Table of density and mean nearest-neighbour distance for crystals that contain niobium

We calculated the density and mean nearest-neighbour distance of 12 crystals that contain niobium with PET-MAD-S 1.6. The calculations were run in UPET, and the results are collected in the table below. Unlike the other columns, the mean atomic mass was not calculated but simply taken from the formula.

| crystal | structure | density (g/cm³) | mean nearest-neighbour distance (Å) | mean atomic mass (u) |
|---|---|---|---|---|
| TaNb2 | Fmmm | 11.1 | 2.86 | 122.3 |
| TiNbAl6 | P4/mmm | 4.0 | 2.71 | 37.8 |
| Nb5Si3 | P6_3/mcm | 7.0 | 2.61 | 68.6 |
| Nb3Al2Mo3 | Pmm2 | 7.9 | 2.60 | 77.6 |
| ZrNbC2 | R-3m | 7.2 | 2.28 | 52.0 |
| TaNb3WC5 | R3m | 10.5 | 2.22 | 70.4 |
| HfNb2CN2 | Imm2 | 9.9 | 2.21 | 67.4 |
| Hf2TiNbN4 | Cmmm | 10.5 | 2.19 | 69.2 |
| KLaHfNbO6 | F-43m | 6.8 | 2.18 | 54.5 |
| Nb3WO8 | Immm | 7.1 | 1.99 | 49.2 |
| TiNbSn2O6 | I4mm | 5.9 | 1.99 | 47.4 |
| Nb2O5 | Pbam | 3.5 | 1.85 | 38.0 |

The density ranges from 3.5 g/cm³ for Nb2O5 to 11.1 g/cm³ for TaNb2. As a rule, crystals with a higher mean atomic mass also have a higher density, though the tendency is not strict. Nb5Si3 and ZrNbC2 show an exception. The mean atomic mass is higher for Nb5Si3 (68.6 u, against 52.0 u for ZrNbC2), yet the density of Nb5Si3 is lower: 7.0 g/cm³ against 7.2 g/cm³. Nb5Si3 and Hf2TiNbN4 have nearly the same mean atomic mass (68.6 u and 69.2 u), but clearly different densities: 7.0 g/cm³ and 10.5 g/cm³. Averaged over the 4 crystals that contain oxygen, the density is 5.8 g/cm³, compared with 8.5 g/cm³ for the rest.